The following table contains calculated values of shear modulus and bulk modulus for 12 crystals that contain magnesium. The calculations were carried out in VASP with PBEsol.

```
crystal,structure,shear modulus (GPa),bulk modulus (GPa)
Mg2AsI,P3m1,9.0,23
Na2MgSe2,Ibam,10.4,27
LiMg3,Fm-3m,18.3,32
Rb2MgZnH6,Fm-3m,32.4,42
Mg5TeSe4,I-4m2,14.1,45
KMgScN2,P-4m2,22.6,49
Mg8Si3Sn,Pm-3m,38.9,53
MgZnCd2S4,Cm,19.9,63
MgAgPdSn,F-43m,26.4,102
YMgGaSnN4,Pm,44.8,129
MgZn2O3,P-3m1,80.2,178
MgAl2O4,R3m,104.2,192
```

- The highest shear modulus in the table is found for MgAl2O4 (104.2 GPa), and the lowest shear modulus for Mg2AsI (9.0 GPa).
- A higher bulk modulus mostly goes with a higher shear modulus in this table, but not in every case.
- An exception to this tendency is formed by MgZnCd2S4 and Rb2MgZnH6. The bulk modulus of MgZnCd2S4 is higher (63 GPa against 42 GPa), yet its shear modulus (19.9 GPa) is lower than that of Rb2MgZnH6 (32.4 GPa).